The table lists the effective hole mass and minimum direct gap of 9 crystals that contain oxygen, calculated with PBEsol in CP2K. The geometries used here were relaxed with HSE06 in a separate step.

| crystal | structure | hole mass (mₑ) | minimum direct gap (eV) |
|---|---|---|---|
| SrCaO2 | P-3m1 | 0.8 | 3.252 |
| LuYAl2O6 | P4/mmm | 0.7 | 3.149 |
| Mg2V2O7 | C2/m | 2.3 | 2.853 |
| Ba3Zr2TiO9 | P-3m1 | 1.1 | 2.672 |
| Ba2Sn3O8 | C2/m | 2.2 | 2.629 |
| Zn2SiSnO6 | R3 | 2.2 | 2.506 |
| Ba3MoO6 | C2/m | 1.8 | 2.402 |
| Zn2GeSnO6 | R3 | 2.2 | 1.969 |
| SrPbO2 | P-3m1 | 0.6 | 0.733 |

Across the table the minimum direct gap ranges from 0.733 eV for SrPbO2 to 3.252 eV for SrCaO2. In this set, the minimum direct gap does not follow the effective hole mass in any clear way. Not every crystal listed here is known to be possible to make, and some exist only as calculations.